Using the unnamed code with HSE06, the maximum atomic spin moments of 12 crystals that contain iron were calculated, and they are listed in the following table. Before these calculations, the structures were relaxed with a different method, PBEsol. The mean atomic mass was not calculated with the method above. It follows from the chemical formula.

```
crystal         structure  max. spin moment of an atom (μB)  mean atomic mass (u)
Ta2FeRuPb4O12      I4/mmm                               4.0                  77.0
VFeO3                 R3c                               3.9                  31.0
Fe4O5                Cmcm                               3.7                  33.7
Li2FeCl4             Cmmm                               3.6                  30.2
FeNi3          Cu3Au type                               3.5                  58.0
FeF2               rutile                               3.4                  31.3
KNaFeF4              I4mm                               3.4                  27.7
FePbO2             P4/mmm                               3.4                  73.8
FeRu5Sn6             C2/m                               3.2                 106.1
AlFe3               Fm-3m                               3.0                  48.6
Fe6Si2B             P-62m                               2.7                  44.7
FeCo3Si2             P3m1                               2.4                  48.1
```

Comparing the mean atomic mass with the maximum atomic spin moment across the table reveals no clear pattern. For the 4 crystals that contain oxygen, the mean maximum atomic spin moment comes to 3.8 μB. The remaining crystals have a mean of 3.1 μB. The maximum atomic spin moment of Ta2FeRuPb4O12, 4.0 μB, is the largest value in the table, and that of FeCo3Si2, 2.4 μB, is the smallest.